### Maximum shift of a host atom, defect formation energy and outward shift of the neighbours of magnesium vacancies, calculated values

The following table reports calculated maximum shift of a host atom, defect formation energy and outward shift of the neighbours for 13 magnesium vacancies. The calculations were made with PET-OMat-S, and UPET 0.3.1 was used throughout.

```
crystal      crystal structure                                                                  defect  max. shift of a host atom (Å)  defect formation energy (eV)  mean outward shift of neighbours (Å)
Mg17Al6Tl6                  C2                              Mg vacancy (site 2 of 9), cell of 28 atoms                          0.192                         0.212                                 −0.02
Mg2Hg                     Pnma                              Mg vacancy (site 1 of 2), cell of 23 atoms                          0.203                         0.670                                 −0.04
Mg                         fcc                                            Mg vacancy, cell of 35 atoms                          0.021                         0.747                                 −0.02
Mg3Cu2As2Te             P4/mmm                              Mg vacancy (6-fold site), cell of 31 atoms                          0.170                         0.795                                  0.04
Mg6TeSe3S2                P3m1                    Mg vacancy (next to 3 Se and 1 Te), cell of 47 atoms                          0.268                         3.999                                 −0.12
Mg2SeS                    R-3m                                            Mg vacancy, cell of 27 atoms                          0.139                         4.043                                  0.07
MgCdS2                    R-3m                                            Mg vacancy, cell of 27 atoms                          0.155                         4.688                                  0.15
MgAl2S4                 spinel                                            Mg vacancy, cell of 27 atoms                          0.064                         5.021                                  0.04
Mg4CdS5                    R3m                              Mg vacancy (site 2 of 4), cell of 29 atoms                          0.163                         5.735                                  0.12
MgZnO2                    R-3m  Mg vacancy, −1.5% biaxial strain in the (0001) plane, cell of 27 atoms                          0.163                         6.768                                  0.16
Mg2PbS3O12              P6_3/m                                            Mg vacancy, cell of 35 atoms                          0.902                         8.112                                  0.47
MgSb2O6               P4_2/mnm                                            Mg vacancy, cell of 35 atoms                          0.051                         9.673                                  0.04
MgZnF4                    Cmmm     Mg vacancy, −2% biaxial strain in the (001) plane, cell of 23 atoms                          0.180                        11.602                                  0.14
```

The values of defect formation energy lie between 0.212 eV, found for the Mg vacancy in Mg17Al6Tl6, and 11.602 eV, found for the Mg vacancy in MgZnF4. Taken as a whole, the table shows a higher defect formation energy for crystals whose outward shift of the neighbours is larger.

An exception is found in the Mg vacancy in MgCdS2 and the Mg vacancy in MgSb2O6. The outward shift of the neighbours of the Mg vacancy in MgCdS2 is larger (0.15 Å against 0.04 Å), but its defect formation energy, at 4.688 eV, is lower than that of the Mg vacancy in MgSb2O6, at 9.673 eV. Taking separately the 3 crystals that contain oxygen, one obtains a mean defect formation energy of 8.184 eV. The remaining crystals give 3.751 eV. The energies given here are for neutral defects and assume exchange of atoms with the pure elements.